# Table of density of states near the Fermi level and mean nearest-neighbour distance for single layers that contain sulfur

Listed here are 17 single layers that contain sulfur with their density of states near the Fermi level and mean nearest-neighbour distance. The values were calculated with PBE, using VASP.

\begin{tabular}{lrr}
\hline
crystal & DOS within 0.2 eV of the Fermi level (states/eV per atom) & mean nearest-neighbour distance (Å) \\
\hline
MoSO6 & 0.231 & 1.7153 \\
NbVS4 & 0.449 & 2.4073 \\
Ti2VSe2S4 & 0.489 & 2.4225 \\
ZrVS4 & 0.526 & 2.4336 \\
TaMo2SeS5 & 0.340 & 2.4374 \\
Nb2PdSe2S4 & 0.170 & 2.4484 \\
Ta4WS10 & 0.513 & 2.4617 \\
TiPtTe2S2 & 0.360 & 2.4789 \\
Ge4Te2SeS5 & 0.284 & 2.4900 \\
TiWTe2S2 & 0.681 & 2.5221 \\
Nb2TeS3 & 0.809 & 2.5241 \\
Ta2Se3S & 0.711 & 2.5385 \\
NbSn3S8 & 0.363 & 2.5404 \\
TiTeS & 0.412 & 2.5404 \\
Ga2TeSeS & 0.264 & 2.5667 \\
InAsTe2S & 0.124 & 2.7826 \\
GaSbTe2S & 0.329 & 2.7978 \\
\hline
\end{tabular}

Across the table, the mean nearest-neighbour distance does not follow the density of states near the Fermi level in any evident way.